Minimum optical phonon frequency, shear modulus, longitudinal speed of sound and Debye temperature across crystals that contain tungsten

The table below lists the minimum optical phonon frequency, shear modulus, longitudinal speed of sound and Debye temperature of 21 crystals that contain tungsten. All values were calculated with PET-OMat-S in UPET.

| crystal | structure | min. optical phonon at Γ (cm⁻¹) | shear modulus (GPa) | longitudinal speed of sound (km/s) | elastic Debye temperature (K) |
|---|---|---|---|---|---|
| RuWSi | half-Heusler | 212.0 | 71.3 | 5.6 | 343.3 |
| Li2ZrWO6 | R3 | 156.3 | 81.3 | 6.3 | 555.4 |
| Ta2W2CN3 | Imm2 | 135.9 | 209.3 | 6.4 | 556.8 |
| AlNiCuW | P4mm | 135.0 | 83.1 | 5.3 | 395.5 |
| TaVW2 | P2/m | 128.2 | 67.1 | 4.6 | 276.5 |
| TiCu2W | P4/mmm | 118.2 | 58.6 | 4.8 | 326.0 |
| Ta2W3 | C2/m | 116.2 | 85.3 | 4.5 | 284.2 |
| NiPtW | Imm2 | 115.9 | 108.3 | 4.9 | 346.3 |
| TiWO4 | Imm2 | 109.4 | 24.2 | 5.8 | 299.2 |
| TaWSiC | Pmm2 | 107.3 | 95.1 | 5.4 | 387.8 |
| TiTaCo12W2 | Amm2 | 105.5 | 127.0 | 5.8 | 482.7 |
| W3MoSi6Ge2 | C2/m | 99.5 | 148.7 | 6.5 | 540.1 |
| TiWGe | P-62m | 98.3 | 71.4 | 5.1 | 344.7 |
| TaNi6W | P-6m2 | 94.8 | 93.6 | 5.4 | 400.8 |
| WMoC | I4_1md | 94.6 | 158.1 | 6.1 | 499.3 |
| WMoN2 | I4mm | 90.9 | 111.1 | 5.9 | 466.8 |
| Co6W | I4/mmm | 88.3 | 95.5 | 5.5 | 433.1 |
| WSnO5 | Cc | 83.3 | 56.9 | 4.7 | 398.2 |
| Ti2Al12WMo | P4/mmm | 72.3 | 79.1 | 6.9 | 543.0 |
| HfTi2W3N6 | P3m1 | 65.5 | 185.6 | 6.8 | 592.3 |
| NaLaW2Se8 | I-4 | 21.3 | 8.9 | 2.7 | 138.5 |

Where the Debye temperature is higher, the shear modulus is mostly higher too. WSnO5 and Ta2W3 run against this tendency. WSnO5 has the higher Debye temperature (398.2 K against 284.2 K), yet its shear modulus is lower (56.9 GPa against 85.3 GPa). The tendency is broken once more by Ti2Al12WMo in comparison with NiPtW. Of the two, Ti2Al12WMo shows the higher Debye temperature, 543.0 K as opposed to 346.3 K. Its shear modulus of 79.1 GPa is lower than that of NiPtW, which is 108.3 GPa. With Debye temperatures of 555.4 K and 556.8 K, Li2ZrWO6 and Ta2W2CN3 are close in Debye temperature. In shear modulus they are far apart, at 81.3 GPa and 209.3 GPa.